**A table of minimum optical phonon frequency and mean nearest-neighbour distance for crystals of space group P2_1/c**

The table below lists the minimum optical phonon frequency and mean nearest-neighbour distance of 15 crystals of space group P2_1/c, and every value in it was calculated with r2SCAN+D3(BJ) in the unnamed code.

| crystal | min. optical phonon at Γ (cm⁻¹) | mean nearest-neighbour distance (Å) |
|---|---|---|
| H3CF | -63 | 1.151 |
| H3C8NOF2 | 43 | 1.221 |
| C5Br4 | 18 | 1.611 |
| HC5SIO | 12 | 1.394 |
| H9C14NO | 24 | 1.149 |
| H11C19 | 32 | 1.156 |
| H10C14SNO | 30 | 1.174 |
| CdH6C2 | 24 | 1.207 |
| TeH3C4 | 30 | 1.242 |
| H3C4O | 43 | 1.149 |
| C5Cl4 | 19 | 1.536 |
| H3SeC4 | 34 | 1.216 |
| H2SeC4N | 33 | 1.282 |
| HC2 | 37 | 1.195 |
| SiS2 | 83 | 2.128 |

Reading down the column, we find that the minimum optical phonon frequency is highest for SiS2, at 83 cm⁻¹, and lowest for H3CF, at -63 cm⁻¹. It is worth checking whether the minimum optical phonon frequency and the mean nearest-neighbour distance are related, but in this table there is no clear connection between them.

Here is a point that often confuses beginners. When a table of phonon frequencies shows a negative number, it is reporting an imaginary frequency, and an imaginary frequency means that the structure is not stable in the form shown.